**Computed density of states near the Fermi level and Fermi velocity for crystals that contain tantalum**

This table covers 7 crystals that contain tantalum. Its columns give the density of states near the Fermi level and Fermi velocity, computed with MS2 using GPAW 26.7.0. One point on the geometry. The structures come from an earlier relaxation with PBE. One column is different. The mean atomic mass comes from the formula, not from the calculations.

<table>
<tr><th>crystal</th><th>structure</th><th>DOS within 0.2 eV of the Fermi level (states/eV per atom)</th><th>mean atomic mass (u)</th><th>mean Fermi velocity (×10⁵ m/s)</th></tr>
<tr><td>ZrTaCN</td><td>R3m</td><td>0.3</td><td>74.5</td><td>7.5</td></tr>
<tr><td>TaNbCN</td><td>P3m1</td><td>0.4</td><td>75.0</td><td>4.6</td></tr>
<tr><td>TaNbN2</td><td>P4/mmm</td><td>0.4</td><td>75.5</td><td>8.7</td></tr>
<tr><td>TaNbSiC</td><td>P4/mmm</td><td>0.5</td><td>78.5</td><td>6.1</td></tr>
<tr><td>TaCoPtRu</td><td>P4mm</td><td>0.9</td><td>134.0</td><td>2.1</td></tr>
<tr><td>TaAlCoRu</td><td>P4mm</td><td>0.6</td><td>92.0</td><td>3.0</td></tr>
<tr><td>TaNbC2</td><td>R-3m</td><td>0.3</td><td>74.5</td><td>7.6</td></tr>
</table>

Now compare the density of states near the Fermi level with the Fermi velocity. Crystals whose density of states near the Fermi level is higher mostly have a lower Fermi velocity. This is a tendency, not a strict rule. Compare TaNbN2 with ZrTaCN. The density of states near the Fermi level is 0.4 states/eV per atom for TaNbN2 and 0.3 states/eV per atom for ZrTaCN. The Fermi velocity is 8.7 ×10⁵ m/s for TaNbN2 and 7.5 ×10⁵ m/s for ZrTaCN. So here the trend breaks, since the Fermi velocity of TaNbN2 is higher. Look at the 4 crystals that contain niobium. On average their Fermi velocity is 6.8 ×10⁵ m/s. For the rest it is 4.2 ×10⁵ m/s. TaNbN2 has the highest Fermi velocity here, 8.7 ×10⁵ m/s. TaCoPtRu has the lowest, 2.1 ×10⁵ m/s.